**Data for crystals of four elements: calculated formation energy and volume per atom**

The table below lists the formation energy and volume per atom of 17 crystals of four elements. All values were calculated with PBE+D3(BJ) in GPAW.

| crystal | structure | formation energy (eV/atom) | volume per atom (Å³) |
|---|---|---|---|
| CuAu2Br2Cl | P3m1 | −0.021 | 20.851 |
| ZnCu2GeTe4 | I-42m | −0.111 | 26.737 |
| W3SnTe4S4 | P3m1 | −0.359 | 21.663 |
| ZrGe2SnSe8 | Pmm2 | −0.374 | 23.884 |
| Al2Ag2Se3S | P3m1 | −0.381 | 23.717 |
| AlAgPCl | R3m | −0.421 | 18.996 |
| Nb2Bi2TeSe7 | Pm | −0.445 | 26.187 |
| Mo4Te3Se2S3 | P3m1 | −0.616 | 20.122 |
| ReW3Se4S4 | P3m1 | −0.626 | 18.428 |
| TiMoTe3S | P3m1 | −0.627 | 22.942 |
| Mg2Cd2TeSe3 | Cm | −0.799 | 28.571 |
| Nb2WMoS8 | P3m1 | −1.073 | 17.967 |
| ZrHfTiSe6 | P3m1 | −1.251 | 22.909 |
| ZrHfTi2S8 | P2/m | −1.541 | 19.888 |
| ZrHf2Se2S4 | C2/m | −1.575 | 22.625 |
| Ba2InAuCl8 | P4mm | −1.629 | 28.879 |
| CaBiS2F | P4/nmm | −1.881 | 21.157 |

Sorting the table by the formation energy leaves the volume per atom without any clear pattern. Among these crystals the volume per atom is largest for Ba2InAuCl8 and smallest for Nb2WMoS8, with values of 28.879 Å³ and 17.967 Å³.